All of the numbers in the following table come from calculations with PBE+D3(BJ), run in VASP. They give the ionisation energy and band gap of 16 films that contain antimony. It is important to know that the atomic positions and cell shapes came from an earlier relaxation with PBEsol.

\begin{tabular}{lrrrr}
\hline
crystal & crystal structure & film & ionisation energy (eV) & band gap (eV) \\
\hline
GaInSbAs(11-20) & R3m & 6.5 Å & 4.721 & 0.21 \\
ZnSnSbAs(11-20) & R3m & 10.6 Å & 4.799 & 0.37 \\
SrCdSbF(100) & P4/nmm & 4.4 Å & 3.586 & 0.38 \\
In5Sb2As3(110) & – & 11 Å, Sb at the surface & 4.434 & 0.45 \\
GaBSbAs(11-20) & R3m & 7.7 Å & 4.832 & 0.56 \\
In2SbAs(110) & – & 9 Å, Sb at the surface & 4.421 & 0.65 \\
AlGa2SbAs2(100) & Imm2 & 8.3 Å & 4.750 & 0.73 \\
Ga2InSb2As(11-20) & P3m1 & 8.6 Å & 4.628 & 0.73 \\
Ga2SbAs(11-20) & R3m & 8.3 Å & 4.694 & 0.76 \\
Ga2In3SbAs4(100) & Imm2 & 4.2 Å & 4.876 & 0.97 \\
In4SbPN2(100) & – & 8 Å, Sb at the surface & 5.017 & 1.00 \\
GaAlSb2(11-20) & R3m & 4.3 Å & 4.938 & 1.18 \\
Ga3SbAs2(11-20) & P3m1 & 4.1 Å & 5.042 & 1.28 \\
Al2GaSb2As(100) & Imm2 & 4.2 Å & 5.162 & 1.47 \\
Si15Sb2N18(0001) & – & 7 Å, Sb at the surface & 5.198 & 1.47 \\
Al2SbP(11-20) & P3m1 & 4.1 Å & 5.483 & 1.69 \\
\hline
\end{tabular}

There is a clear trend between the ionisation energy and the band gap. On the whole, the crystals with a higher ionisation energy also show a larger band gap. Not every pair follows the trend, however. GaInSbAs(11-20) has a higher ionisation energy than In2SbAs(110), with 4.721 eV compared with 4.421 eV, but its band gap of 0.21 eV is smaller than the 0.65 eV of In2SbAs(110). It can also help to split the table into groups. The 4 crystals that contain aluminium have a mean ionisation energy of 5.083 eV, while the rest have a mean of 4.687 eV. If we sort the table by ionisation energy, Al2SbP(11-20) comes out on top with 5.483 eV, and SrCdSbF(100) sits at the bottom with 3.586 eV.